We compute the distance to the site's neighbours and maximum gap near the Fermi level of 20 point defects in crystals that contain silicon with PBEsol, using VASP 6.6.1, and collect the results in the table.

| crystal | crystal structure | defect | mean distance to neighbours (Å) | max. gap near the Fermi level (eV) |
|---|---|---|---|---|
| TiSiC2 | R3m | 3.85% P | 2.273 | 1.13 |
| AlAgSiO4 | I-4 | Sn-doped, cell of 35 atoms | 2.042 | 1.23 |
| SrSiO3 | cubic perovskite | Ga-doped, cell of 40 atoms | 1.964 | 2.94 |
| SiO2 | C2 | As-doped, cell of 36 atoms | 2.284 | 2.43 |
| ZnAg2SiO4 | Pc | Hg-doped, cell of 32 atoms | 2.248 | 0.29 |
| Hf2SiSnO8 | I-4m2 | Ga-doped, cell of 48 atoms | 1.809 | 3.31 |
| NaSi2N3 | Cmc2_1 | 25% Cd | 2.605 | 2.26 |
| SiGe | Imm2 | 10% S | 2.838 | 0.41 |
| SiGeO4 | Cmmm | 6.25% N, −1% biaxial strain in the (001) plane | 1.845 | 2.46 |
| Mg2SiO4 | spinel | In-doped, cell of 28 atoms | 2.022 | 3.69 |
| Si3GeO8 | Cmmm | Sb-doped, cell of 24 atoms | 2.041 | 1.92 |
| Si3Ge3N8 | Imm2 | Sb-doped, cell of 28 atoms | 2.074 | 1.85 |
| Si5Ge3 | R3m | Sb-doped, cell of 32 atoms | 2.570 | 0.32 |
| MgZnSiO4 | Imma | Al-doped, cell of 28 atoms | 1.956 | 2.89 |
| La2Si3N4O3 | P-42_1m | 8.33% B | 1.593 | 2.46 |
| Ti3SiO8 | P-4m2 | As-doped, cell of 24 atoms | 2.388 | 1.27 |
| Si11Ge3 | Imm2 | 4.55% B | 2.071 | 0.25 |
| ZrSi3O8 | C2 | N-doped, cell of 24 atoms | 1.695 | 3.69 |
| ZrSiC2 | P6_3mc | 25% Sc, +1% biaxial strain in the (0001) plane | 2.173 | 0.66 |
| SnSiO4 | P-42_1m | 6.25% N | 2.065 | 1.61 |

As-doped SiO2 and La2Si3N4O3 with 8.33% B have nearly the same maximum gap near the Fermi level (2.43 eV and 2.46 eV) but clearly different values of the distance to the site's neighbours (2.284 Å and 1.593 Å). Where the maximum gap near the Fermi level is larger, the distance to the site's neighbours is usually smaller. One exception involves NaSi2N3 with 25% Cd and Si11Ge3 with 4.55% B. The maximum gap near the Fermi level of NaSi2N3 with 25% Cd is larger (2.26 eV against 0.25 eV), but its distance to the site's neighbours is larger (2.605 Å against 2.071 Å). For the 13 crystals that contain oxygen, the mean maximum gap near the Fermi level is 2.32 eV, while the remaining crystals average 0.98 eV.